## Films that contain phosphorus: calculated band gap and mean nearest-neighbour distance

For 10 films that contain phosphorus, the band gap and mean nearest-neighbour distance given below were calculated with PBE using GPAW.

| crystal | crystal structure | film | band gap (eV) | mean nearest-neighbour distance (Å) |
|---|---|---|---|---|
| MnCoP(010) | Pnma | 3.4 Å | 0.00 | 2.28 |
| CsMn2P2(101) | I4/mmm | 7.4 Å | 0.00 | 2.51 |
| TaP(11-20) | WC type | 10.0 Å | 0.00 | 2.50 |
| CuP2(001) | P2_1/c | 7.0 Å | 0.00 | 2.22 |
| NbP(100) | I4_1md | 10.0 Å | 0.00 | 2.48 |
| In2BiP(100) | – | 10 Å, P at the surface | 0.00 | 2.75 |
| SrCuP(11-20) | P6_3/mmc | 8.3 Å | 0.64 | 2.52 |
| TaAsP(100) | C2/m | 12.0 Å | 0.00 | 2.57 |
| TaNbP4(010) | Cm | 6.6 Å | 0.00 | 2.40 |
| ScP(001) | rock salt | 8.0 Å | 0.00 | 2.61 |

Sorting the crystals by mean nearest-neighbour distance gives no clear pattern in their band gap. In2BiP(100) has the largest mean nearest-neighbour distance in the table, 2.75 Å, and CuP2(001) the smallest, 2.22 Å.